For 10 crystals that contain tin, the table gives density and formation energy. The values come from PBEsol calculations run in VASP. The mean atomic mass follows directly from each formula and is not a result of the calculations.

```json
[
  {"crystal": "ZnIrRuSn", "structure": "P4mm", "mean atomic mass (u)": 119.34, "density (g/cm³)": 13.329, "formation energy (eV/atom)": -0.081},
  {"crystal": "Cu2AuSn3", "structure": "P-3m1", "mean atomic mass (u)": 113.37, "density (g/cm³)": 9.582, "formation energy (eV/atom)": -0.130},
  {"crystal": "ScNbSn4", "structure": "I422", "mean atomic mass (u)": 102.12, "density (g/cm³)": 7.400, "formation energy (eV/atom)": -0.221},
  {"crystal": "Cs2SnPbBr3Cl3", "structure": "Cmmm", "mean atomic mass (u)": 93.78, "density (g/cm³)": 4.208, "formation energy (eV/atom)": -1.441},
  {"crystal": "Ge2SnTeSe2", "structure": "P-3m1", "mean atomic mass (u)": 91.59, "density (g/cm³)": 6.216, "formation energy (eV/atom)": -0.250},
  {"crystal": "Sn2C", "structure": "P3m1", "mean atomic mass (u)": 83.14, "density (g/cm³)": 6.804, "formation energy (eV/atom)": 0.601},
  {"crystal": "NiCuSn", "structure": "I4/mmm", "mean atomic mass (u)": 80.32, "density (g/cm³)": 9.249, "formation energy (eV/atom)": -0.152},
  {"crystal": "GeSnSeC", "structure": "R3m", "mean atomic mass (u)": 70.58, "density (g/cm³)": 5.471, "formation energy (eV/atom)": 0.710},
  {"crystal": "Si2Ge3Sn", "structure": "P3m1", "mean atomic mass (u)": 65.46, "density (g/cm³)": 4.596, "formation energy (eV/atom)": 0.078},
  {"crystal": "Ba4HfTi2SnO12", "structure": "I4/mmm", "mean atomic mass (u)": 56.71, "density (g/cm³)": 7.071, "formation energy (eV/atom)": -3.096}
]
```

At the top of the range in formation energy stands GeSnSeC with 0.710 eV/atom. At the bottom stands Ba4HfTi2SnO12 with -3.096 eV/atom. Across these crystals, knowing the formation energy says little about the mean atomic mass.